Computed surface energy and mean nearest-neighbour distance for films that contain zirconium

For 10 films that contain zirconium, the surface energy and mean nearest-neighbour distance were calculated with rigid-ion Morse, using LAMMPS. The results are given in the following table.

| crystal | crystal structure | film | surface energy (J/m²) | mean nearest-neighbour distance (Å) |
|---|---|---|---|---|
| SrZrO3(100) | Pnma | 11.8 Å | 1.879 | 2.16 |
| ZrGeO4(010) | Cmmm | 13.4 Å | 2.135 | 1.92 |
| ZrO2(100) | P2_1/c | 5.1 Å | 2.597 | 2.07 |
| BaSrZr2O6(100) | I-42m | 5.9 Å | 1.780 | 2.15 |
| Li2ZrO3(010) | C2/c | 13.6 Å | 3.017 | 2.04 |
| MgZrO3(11-20) | R3c | 5.3 Å | 1.755 | 2.02 |
| ZrTiO4(100) | C2/m | 12.1 Å | 1.269 | 1.92 |
| Ba2ZrO4(100) | I4/mmm | 6.3 Å | 1.207 | 2.26 |
| ZrSiO4(100) | I-4m2 | 3.8 Å | 1.641 | 1.76 |
| BaCaZr2O6(100) | Imm2 | 11.7 Å | 1.863 | 2.16 |

The surface energy did not follow the mean nearest-neighbour distance in any recognizable way among these crystals.